### Maximum zone-centre phonon frequency without LO shift, formation energy and band gap computed for crystals that contain potassium

What follows are calculated maximum zone-centre phonon frequency without LO shift, formation energy and band gap for 8 crystals that contain potassium. I did the calculations in CP2K at the rev-vdW-DF2 level. Calculations of this kind do not tell us whether all of these crystals can actually be made, and some of them exist only on paper.

```
crystal,structure,"max. phonon at Γ, no LO shift (cm⁻¹)",formation energy (eV/atom),band gap (eV)
K2Ca2BrCl5,Cmmm,286.8,-2.3670,4.29
K3BaSe2Cl,P4/mmm,160.5,-1.5796,0.65
K2PdCl4,P4/mmm,320.7,-1.5470,1.12
K3BaSe2Br,P4/mmm,138.5,-1.5275,0.60
K3BaSe2I,P4/mmm,154.2,-1.4277,0.59
KLiTe,P6_3/mmc,341.0,-1.0833,2.18
KSnAs,P6_3mc,208.9,-0.4175,0.30
KSnSb,P6_3mc,169.1,-0.3645,0.26
```

I see a general trend: a larger band gap usually comes with a lower formation energy. KLiTe and K3BaSe2Cl don't fit the trend. Although KLiTe has the larger band gap (2.18 eV versus 0.65 eV), its formation energy is higher: -1.0833 eV/atom against -1.5796 eV/atom. The formation energy goes up with each heavier member of the group: K3BaSe2Cl -1.5796 eV/atom, K3BaSe2Br -1.5275 eV/atom, K3BaSe2I -1.4277 eV/atom.